The table holds calculated band gap, density and lattice parameter a. It covers 11 crystals of space group I-42m that contain sulfur. The method is LDA, and the program is CP2K.

```
crystal,band gap (eV),density (g/cm³),a (Å)
Mg2AlAgS4,2.2,3.0,5.636
Mg2ZnCdS4,2.1,3.4,5.625
Zn2AlAgS4,1.8,4.2,5.425
Zn2GaCuS4,1.3,4.5,5.277
AlIn3S4,0.0,4.6,7.602
Zn2GaAgS4,1.4,4.6,5.445
Cu3SbS4,0.0,4.9,5.308
GaCd2AgS4,0.8,4.9,5.699
GaIn3S4,0.0,5.0,7.576
Zn4TeSe2S,1.3,5.4,5.629
Hg4TeS3,0.0,8.0,5.988
```

The mean band gap is 1.6 eV for the 5 crystals that contain zinc. For the remaining crystals it is 0.5 eV. Where the density is higher, the band gap is usually smaller. Zn4TeSe2S and AlIn3S4 are one exception to this. The density of Zn4TeSe2S is higher (5.4 g/cm³ against 4.6 g/cm³). Its band gap is larger (1.3 eV against 0.0 eV).

With LDA, calculated volumes are typically a bit below measured ones. The densities are a bit above.